# Computed density of states near the Fermi level, change in volume per atom and distance to the site's neighbours of selected bismuth-doped crystals

The following values of the density of states near the Fermi level, change in volume per atom and distance to the site's neighbours refer to 13 bismuth-doped crystals and were obtained from rVV10 calculations performed with the unnamed code.

| crystal | crystal structure | defect | DOS within 0.4 eV of the Fermi level (states/eV per atom) | change in volume (%) | mean distance to neighbours (Å) |
|---|---|---|---|---|---|
| NiSi2 | fluorite | Bi-doped, cell of 48 atoms | 0.38 | 5.7 | 2.79 |
| Mo4Te5Se3 | Pm | Bi-doped, cell of 24 atoms | 0.46 | 4.7 | 3.08 |
| TiTe2 | CdI2 type | Bi-doped, cell of 27 atoms | 0.55 | 4.3 | 3.06 |
| NbWS4 | P-6m2 | Bi-doped, cell of 24 atoms | 0.24 | 4.3 | 2.70 |
| VPt3S8 | P-3m1 | Bi-doped, cell of 36 atoms | 0.35 | 3.7 | 2.69 |
| Nb2Sn2SeS7 | P3m1 | Bi-doped, cell of 36 atoms | 0.40 | 3.0 | 2.84 |
| ZrTiSe4 | P2/m | Bi-doped, cell of 24 atoms | 0.43 | 1.2 | 3.02 |
| In3Te4 | R-3m | Bi-doped, cell of 28 atoms | 0.35 | 1.2 | 3.17 |
| Hf3WSe8 | Pmm2 | Bi-doped, cell of 24 atoms | 0.54 | 1.1 | 3.23 |
| Sn3Te4 | R-3m | Bi-doped, cell of 28 atoms | 0.54 | 1.0 | 3.20 |
| TaSe2 | P-6m2 | Bi-doped, cell of 36 atoms | 0.71 | 0.9 | 3.08 |
| Hf2Te3Se | P3m1 | Bi-doped, cell of 24 atoms | 0.51 | -0.4 | 3.24 |
| ZrSe3 | P2_1/m | Bi-doped, cell of 32 atoms | 0.25 | -0.6 | 2.75 |

The highest density of states near the Fermi level in the table belongs to Bi-doped TaSe2 (0.71 states/eV per atom), the lowest to Bi-doped NbWS4 (0.24 states/eV per atom). Crystals with a larger distance to the site's neighbours tend, on the whole, to have a higher density of states near the Fermi level as well. One departure from this pattern concerns Bi-doped Hf2Te3Se and Bi-doped TaSe2. The distance to the site's neighbours of Bi-doped Hf2Te3Se is larger (3.24 Å against 3.08 Å), while its density of states near the Fermi level is lower (0.51 states/eV per atom against 0.71 states/eV per atom). Bi-doped In3Te4 and Bi-doped ZrTiSe4 likewise depart from the tendency: Bi-doped In3Te4 has the larger distance to the site's neighbours (3.17 Å against 3.02 Å), but its density of states near the Fermi level of 0.35 states/eV per atom is lower than that of Bi-doped ZrTiSe4, which is 0.43 states/eV per atom. The 3 crystals that contain sulfur have a mean density of states near the Fermi level of 0.33 states/eV per atom, against 0.47 states/eV per atom for the remaining entries.